# Point defects in crystals that contain tantalum: density of states near the Fermi level and maximum shift of a host atom

This table presents the density of states near the Fermi level and maximum shift of a host atom of 14 point defects in crystals that contain tantalum. The values were computed with PBE using the unnamed plane-wave code.

| crystal | crystal structure | defect | DOS within 0.4 eV of the Fermi level (states/eV per atom) | max. shift of a host atom (Å) |
|---|---|---|---|---|
| Ta2CN | P3m1 | Ta vacancy (next to 3 C and 1 N), cell of 35 atoms | 0.51 | 0.4 |
| HfTa3C4 | R-3m | C interstitial, +3% biaxial strain in the (111) plane, cell of 33 atoms | 0.30 | 0.4 |
| TaAgS3 | Cmcm | Ag-on-Ta antisite, cell of 30 atoms | 0.22 | 0.4 |
| TaTeS | F-43m | Ta interstitial, cell of 25 atoms | 0.46 | 0.3 |
| Ta5Ge3 | I4/mcm | Ta vacancy (4-fold site), cell of 31 atoms | 0.39 | 0.3 |
| Ta3Mn3Sb2 | Pmm2 | Mn-on-Sb antisite (site 1 of 2), cell of 32 atoms | 0.83 | 0.3 |
| Ta6C2N | P312 | Ta vacancy, cell of 26 atoms | 0.41 | 0.1 |
| Ta3W4 | R3 | W vacancy (site 2 of 2), cell of 34 atoms | 0.70 | 0.1 |
| TaW3Si7Ge | Cm | W vacancy (site 1 of 3), cell of 35 atoms | 0.24 | 0.1 |
| Ta2AsP | Imm2 | As-on-Ta antisite (next to 2 As and 4 P), cell of 36 atoms | 0.29 | 0.1 |
| TiTaAl4 | Amm2 | H interstitial, cell of 37 atoms | 0.45 | 0.1 |
| Zr3Ta2C5 | R-3m | Zr vacancy (site 2 of 2), cell of 29 atoms | 0.21 | 0.1 |
| TaNb2P3 | P-6m2 | P vacancy (next to 3 Nb and 3 Ta), cell of 23 atoms | 0.41 | 0.0 |
| TaV4Cr | F-43m | Cr-on-V antisite, cell of 24 atoms | 0.71 | 0.0 |

The density of states near the Fermi level and the maximum shift of a host atom show no evident connection across these crystals.